Calculated maximum shift of a host atom and density of states near the Fermi level of 7 oxygen vacancies in crystals that contain oxygen are collected in the table. All values were obtained with PBEsol in Quantum ESPRESSO.

| crystal | crystal structure | defect | max. shift of a host atom (Å) | DOS within 0.4 eV of the Fermi level (states/eV per atom) |
|---|---|---|---|---|
| RuWO4 | Cmmm | O vacancy (next to 2 Ru and 1 W), cell of 23 atoms | 0.1 | 0.5 |
| Ru4Pb4O13 | F-43m | O vacancy (site 1 of 3), cell of 41 atoms | 0.1 | 0.6 |
| CoO | R-3m | O vacancy, cell of 27 atoms | 0.2 | 0.9 |
| Ti3NbO8 | Pmm2 | O vacancy (site 5 of 6), cell of 23 atoms | 0.2 | 0.4 |
| LiInO | P4/mmm | O vacancy, cell of 23 atoms | 0.2 | 0.2 |
| HfTi2NbO8 | Pmmm | O vacancy (next to 1 Nb and 2 Ti), cell of 35 atoms | 0.4 | 0.3 |
| InAuO2 | R-3m | O vacancy, cell of 27 atoms | 0.8 | 0.0 |

The highest density of states near the Fermi level in the set belongs to the O vacancy in CoO, at 0.9 states/eV per atom, while the O vacancy in InAuO2 has the lowest density of states near the Fermi level, at 0.0 states/eV per atom. Crystals with a higher density of states near the Fermi level tend to have a smaller maximum shift of a host atom. Compared with the O vacancy in RuWO4, the O vacancy in CoO has a higher density of states near the Fermi level (0.9 states/eV per atom against 0.5 states/eV per atom) but a larger maximum shift of a host atom (0.2 Å against 0.1 Å), contrary to the trend.